# Computed volume per atom, formation energy and maximum zone-centre phonon frequency without LO shift for crystals that contain titanium

With SevenNet-0 in SevenNet 0.13.0, the volume per atom, formation energy and maximum zone-centre phonon frequency without LO shift were calculated for 11 crystals that contain titanium, and the table collects the results.

```
crystal,volume per atom (Å³),formation energy (eV/atom),"max. phonon at Γ, no LO shift (cm⁻¹)"
Sr2TiNbSe6 (P4/mmm),26.593,-1.206,191.8
TiZnCu2Se4 (I-42m),22.730,-0.594,289.8
TiAl2Ag (I-4m2),16.457,-0.242,284.2
TiPbSeO2 (P4/mmm),16.378,-1.596,333.6
Ba3Ti2SnO9 (Pmm2),13.896,-2.835,673.0
Ti4CrFe2Cu (R3m),13.454,-0.290,250.2
Ti2Co2SiGe (Pmn2_1),13.411,-0.781,378.8
MgHfTiO5 (Amm2),12.617,-3.184,723.5
TiMnCo4Si2 (P4/nmm),11.369,-0.582,343.1
HfTi2N3 (P-3m1),10.326,-1.785,544.5
Ti6AlN7 (C2/m),9.530,-1.672,545.5
```

Of the crystals listed, TiAl2Ag has the highest formation energy, at -0.242 eV/atom, and MgHfTiO5 the lowest formation energy, at -3.184 eV/atom. On the whole, the maximum zone-centre phonon frequency without LO shift falls as the formation energy rises, though not in every case. A counterexample is TiMnCo4Si2, whose formation energy of -0.582 eV/atom is higher than the -1.206 eV/atom of Sr2TiNbSe6, while its maximum zone-centre phonon frequency without LO shift, 343.1 cm⁻¹, is higher than the 191.8 cm⁻¹ found for Sr2TiNbSe6. Ti2Co2SiGe likewise departs from the trend. With a higher formation energy than TiPbSeO2 (-0.781 eV/atom against -1.596 eV/atom), it has a maximum zone-centre phonon frequency without LO shift that is higher, 378.8 cm⁻¹ against 333.6 cm⁻¹. The mean formation energy is -2.538 eV/atom for the 3 crystals that contain oxygen and -0.894 eV/atom for all others.